**Crystals of two elements: Fermi velocity and mean nearest-neighbour distance**

Listed: 6 crystals of two elements, with their Fermi velocity and mean nearest-neighbour distance from rSCAN calculations in GPAW 26.7.0. The mean atomic mass is not a calculated result. It follows from the formula.

| crystal | mean Fermi velocity (×10⁵ m/s) | mean nearest-neighbour distance (Å) | mean atomic mass (u) |
|---|---|---|---|
| CrC (WC type) | 3.76 | 2.0265 | 32 |
| ScB2 (P6/mmm) | 6.30 | 2.0487 | 22 |
| NbC (rock salt) | 8.48 | 2.2335 | 52 |
| IrSi2 (fluorite) | 8.83 | 2.4612 | 83 |
| TaAl (P4/mmm) | 6.17 | 2.8190 | 104 |
| BiTe (rock salt) | 11.95 | 3.2382 | 168 |

Mean nearest-neighbour distance and Fermi velocity mostly rise together: a larger mean nearest-neighbour distance usually means a higher Fermi velocity. TaAl and NbC go against this. TaAl has the larger mean nearest-neighbour distance (2.8190 Å against 2.2335 Å), yet its Fermi velocity is lower: 6.17 ×10⁵ m/s against 8.48 ×10⁵ m/s. Of all entries, BiTe has the highest Fermi velocity and CrC the lowest: 11.95 ×10⁵ m/s and 3.76 ×10⁵ m/s.